The table lists the mean nearest-neighbour distance, lattice parameter c and basal-plane product of resistivity and mean free path of 15 crystals of space group R-3m, calculated with PBE in GPAW 26.7.0.

```
crystal  mean nearest-neighbour distance (Å)    c (Å)  basal-plane product of resistivity and mean free path (×10⁻¹⁶ Ω m²)
NbAlC2                                  2.19  14.9612                                                                 15.6
TiTaC2                                  2.20  15.2486                                                                  9.7
TaNbC2                                  2.23  15.5208                                                                  7.5
HfTaC2                                  2.27  15.8409                                                                 10.5
HfNbC2                                  2.27  15.8373                                                                 11.2
ZrTaC2                                  2.27  15.9231                                                                 10.8
TaMoSi2                                 2.52  17.3444                                                                  8.2
ZrMoSi2                                 2.56  17.8254                                                                 12.0
CoIr                                    2.61  12.6247                                                                  4.2
Li3Ga2                                  2.69  13.8941                                                                 14.3
PdRu                                    2.72  13.4956                                                                  5.0
Li3Al2                                  2.73  14.1501                                                                 15.8
RuMo                                    2.75  13.4680                                                                  4.2
Li3In2                                  2.85  14.6340                                                                 15.1
Bi                                      3.11  12.1299                                                                 82.8
```

In this table, mean nearest-neighbour distance and basal-plane product of resistivity and mean free path show no clear relation. Along Li3Al2 15.8 ×10⁻¹⁶ Ω m², Li3Ga2 14.3 ×10⁻¹⁶ Ω m², Li3In2 15.1 ×10⁻¹⁶ Ω m², where one element is replaced by the next in its group, the basal-plane product of resistivity and mean free path goes up and down.